### Calculated values of volume per atom, formation energy and band gap for crystals of 5 elements

The following table gives calculated values of the volume per atom, formation energy and band gap for 19 crystals of 5 elements. All calculations were carried out with LDA in VASP 6.6.1.

```
crystal                volume per atom (Å³)  formation energy (eV/atom)  band gap (eV)
Y4ZrHfSi2O14 (Cm)                     14.04                       -3.71           4.59
Hf4TiSi2GeO16 (P-4m2)                 10.99                       -3.47           4.16
BaNaZrTaO6 (F-43m)                    13.32                       -3.33           2.64
SrZrHfPbO6 (F-43m)                    13.68                       -3.28           3.05
KSrZrNbO6 (F-43m)                     13.28                       -3.26           2.26
YScAlInO6 (R3)                        11.42                       -3.25           3.90
BaSrZrSnO6 (Pmmm)                     13.75                       -3.16           3.74
MgAl2Ga2CdO8 (Imm2)                   10.25                       -2.68           2.98
Zr3HfTe2S2O4 (P1)                     16.29                       -2.51           1.38
Sr2ZrSnS2O4 (I4/m)                    16.30                       -2.50           2.77
HfTiNb2C2N2 (P3m1)                    10.53                       -1.28           0.00
Sc2AlGa2InN6 (C2)                     10.17                       -1.09           2.13
Ta2Nb5WC2N6 (I4mm)                    10.41                       -1.08           0.00
YNbSiGeS8 (I-4m2)                     21.01                       -0.94           0.56
ZrHfCo4Si3Ge (Amm2)                   13.07                       -0.81           0.00
MgZnCd4Se5S (Pm)                      25.42                       -0.69           0.80
Ti4TaNbAl9Mo (Pmmm)                   15.34                       -0.35           0.00
Bi4Sb4Te10SeS (P1)                    30.92                       -0.17           0.17
GaInB2Sb2P2 (P3m1)                    19.79                        0.07           0.15
```

As a tendency, the formation energy decreased across the table as the band gap increased. This did not hold for MgZnCd4Se5S and HfTiNb2C2N2. The band gap of MgZnCd4Se5S was larger (0.80 eV against 0.00 eV), while its formation energy was higher (-0.69 eV/atom against -1.28 eV/atom). The formation energy ranged from -3.71 eV/atom for Y4ZrHfSi2O14 to 0.07 eV/atom for GaInB2Sb2P2.